Computed values for point defects in crystals that contain aluminium: distance to the site's neighbours and change in volume per atom

For 12 point defects in crystals that contain aluminium we have calculated the distance to the site's neighbours and change in volume per atom with PBEsol, using the unnamed plane-wave code, and the results are collected in the following table.

```
crystal	crystal structure	defect	mean distance to neighbours (Å)	change in volume (%)
AlGa6InN8	Pm	12.5% C	1.99	1.755
AlGaInP3	P3m1	Zn-doped, cell of 24 atoms	2.36	-0.718
AlNi3	Cu3Au type	25% Ge	2.49	0.119
Al4CuPt3	R3	Co-doped, cell of 32 atoms	2.50	-0.711
AlAgS2	P3m1	25% Ge	2.50	1.636
AlCo	CsCl type	Pb-doped, cell of 32 atoms	2.53	3.002
AlPt	P2_13	Co-doped, cell of 64 atoms	2.54	-0.488
Al2Ru	Fddd	25% Si	2.62	-1.914
Nb2Al5Cu2Rh5	P4mm	20% Sn	2.77	3.479
TiAl3	Cu3Au type	Hf-doped, cell of 32 atoms	2.83	1.067
Al2Cu	I4/mcm	6.25% Ni	2.86	-2.066
AlGa	Pm	Ge-doped, cell of 32 atoms	2.90	0.344
```

Of all the crystals in the table, Ge-doped AlGa has the largest distance to the site's neighbours, 2.90 Å, and AlGa6InN8 with 12.5% C the smallest, 1.99 Å. If one sorts the table by change in volume per atom, the distance to the site's neighbours shows no clear pattern along the list.